A table of elastic constant C12 and lattice parameter a for crystals of space group P-4m2

Each of the 8 crystals of space group P-4m2 in this table has its elastic constant C12 and lattice parameter a from a Stillinger-Weber calculation run in LAMMPS.

| crystal | C12 (GPa) | a (Å) |
|---|---|---|
| ZnCd2HgTe4 | 27.26 | 4.5047 |
| ZnCd2HgSe4 | 30.74 | 4.2126 |
| Hg2TeSe | 31.11 | 4.4297 |
| ZnCd2HgS4 | 37.13 | 4.0634 |
| Zn3HgSe4 | 37.52 | 4.0694 |
| Zn6Te5Se | 38.18 | 4.2520 |
| ZnHgTeS | 48.13 | 4.1538 |
| Zn6SeS5 | 58.48 | 3.8611 |

- As a rule, though not without exceptions, the elastic constant C12 is lower where the lattice parameter a is larger.
- One pair that goes against it is Zn6Te5Se and ZnCd2HgS4. Although Zn6Te5Se has the larger lattice parameter a, 4.2520 Å compared with 4.0634 Å, its elastic constant C12 of 38.18 GPa is higher than the 37.13 GPa of ZnCd2HgS4.
- Replacing one element, step by step, by the one below it in the same group lowers the elastic constant C12 throughout: ZnCd2HgS4 37.13 GPa, ZnCd2HgSe4 30.74 GPa, ZnCd2HgTe4 27.26 GPa.